## Calculated volume per atom and band gap of crystals of space group Pmn2_1

The table lists the volume per atom and band gap of 8 crystals of space group Pmn2_1, which we calculate with vdW-DF-C09 in SIESTA 5.4.2.

```
crystal	volume per atom (Å³)	band gap (eV)
GeSnS2	21.929	0.5
SnSiO4	10.128	1.6
Ni2SiGe	12.689	0.0
Sr2Ca2GeSn	31.746	0.3
ZrTiSi2	16.103	0.0
Mo2Te3Se	24.045	0.6
ZrTiGe2	17.237	0.0
Pt2SiGe	15.853	0.0
```

With 31.746 Å³, Sr2Ca2GeSn tops the table in volume per atom, and SnSiO4 comes last with 10.128 Å³. The band gap and the volume per atom show no clear relation in this table. The 4 crystals that contain silicon have a mean volume per atom of 13.693 Å³, and the others one of 23.739 Å³.